Films that contain aluminium: ionisation energy, electron affinity and band gap

This table holds ionisation energy, electron affinity and band gap for 8 films that contain aluminium, each obtained from HSE06@PBE calculations run in GPAW 26.7.0. Structures were relaxed beforehand with r2SCAN.

| crystal | crystal structure | film | ionisation energy (eV) | electron affinity (eV) | band gap (eV) |
|---|---|---|---|---|---|
| GaAlAs2(11-20) | R3m | 6.0 Å | 5.587 | 4.6 | 0.94 |
| GaAlSb2(010) | Pmc2_1 | 22.5 Å | 4.861 | 3.8 | 1.09 |
| InAlSb2(11-20) | P3m1 | 8.9 Å | 5.173 | 3.6 | 1.55 |
| AlGa2As3(010) | Cmc2_1 | 6.9 Å | 5.499 | 3.4 | 2.07 |
| AlGa2As2P(010) | Cm | 4.0 Å | 5.940 | 3.4 | 2.54 |
| AlGaInAs3(11-20) | P3m1 | 4.1 Å | 5.748 | 3.3 | 2.41 |
| Al2Ge2O7(001) | C2/c | 4.6 Å | 7.897 | 2.8 | 5.15 |
| AlBN2(11-20) | R3m | 5.7 Å | 6.204 | 2.3 | 3.95 |

The electron affinity ranges from 2.3 eV for AlBN2(11-20) to 4.6 eV for GaAlAs2(11-20). As a rule, the entries with larger band gaps show smaller electron affinities. Compare AlGa2As2P(010) with AlGaInAs3(11-20): band gap 2.54 eV and 2.41 eV, electron affinity 3.4 eV and 3.3 eV. Here the larger band gap comes with the larger electron affinity. 5 entries contain gallium. Their electron affinity averages 3.7 eV, compared with 2.9 eV for the others.